Calculated values of maximum atomic spin moment and lattice parameter a for 11 crystals of space group Imma that contain oxygen follow. Method: PBE+U. Program: VASP. Unlike the other columns, the mean atomic mass follows directly from the formula.

```
crystal    max. spin moment of an atom (μB)  mean atomic mass (u)  a (Å)
MgCrCdO4                                2.4                  36.1  6.094
MgMnZnO4                                3.2                  29.8  5.922
V2PdO4                                  1.9                  38.9  6.079
CrAlNiO4                                2.9                  28.8  5.797
Gd2GaSbO7                               6.8                  56.2  7.281
TiMnCdO4                                4.6                  39.9  6.183
LiScVO4                                 1.0                  23.8  5.986
LiCrSnO4                                3.0                  34.5  6.046
CsVMoO6                                 0.0                  41.8  7.110
VCoSnO4                                 2.7                  41.8  6.010
Li2CoNiO4                               1.5                  24.4  5.694
```

Of all entries, Gd2GaSbO7 shows the largest lattice parameter a (7.281 Å) and Li2CoNiO4 the smallest lattice parameter a (5.694 Å). Where the mean atomic mass is higher, the lattice parameter a is usually larger too. VCoSnO4 has a higher mean atomic mass than MgCrCdO4 (41.8 u against 36.1 u). Its lattice parameter a is nevertheless smaller: 6.010 Å against 6.094 Å. The same holds for CrAlNiO4 against LiScVO4: mean atomic mass 28.8 u against 23.8 u, hence higher for CrAlNiO4, while the lattice parameter a of CrAlNiO4 (5.797 Å) is smaller than the 5.986 Å of LiScVO4.